## Volume per atom and density of crystals of space group R-3m from calculation

The volume per atom and density in this table belong to 10 crystals of space group R-3m and result from calculations with r2SCAN in the unnamed code. Note the difference in origin: the calculations give the other values, while the formula gives the mean atomic mass.

```
crystal     volume per atom (Å³)  mean atomic mass (u)  density (g/cm³)
Al4CuPt                    16.47                    61             6.16
GaN                        11.94                    42             5.82
BaHgO2                     23.83                    92             6.44
Ba4MgCdSn2                 38.49                   115             4.98
Y4InAgHg2                  25.39                   122             8.01
Ta6Al7                     16.06                    98            10.14
Y2Ni3S2                    16.88                    60             5.87
CaPd4O8                    14.09                    46             5.38
Ge3Sn3As8                  24.55                    84             5.67
Cd2HgO3                    15.10                    79             8.68
```

The volume per atom is largest for Ba4MgCdSn2, at 38.49 Å³, and smallest for GaN, at 11.94 Å³. As the mean atomic mass rises, the volume per atom tends to rise too. The tendency breaks for Ta6Al7 and Y2Ni3S2. With 98 u against 60 u, the mean atomic mass of Ta6Al7 is higher, yet its volume per atom (16.06 Å³) is smaller than that of Y2Ni3S2 (16.88 Å³).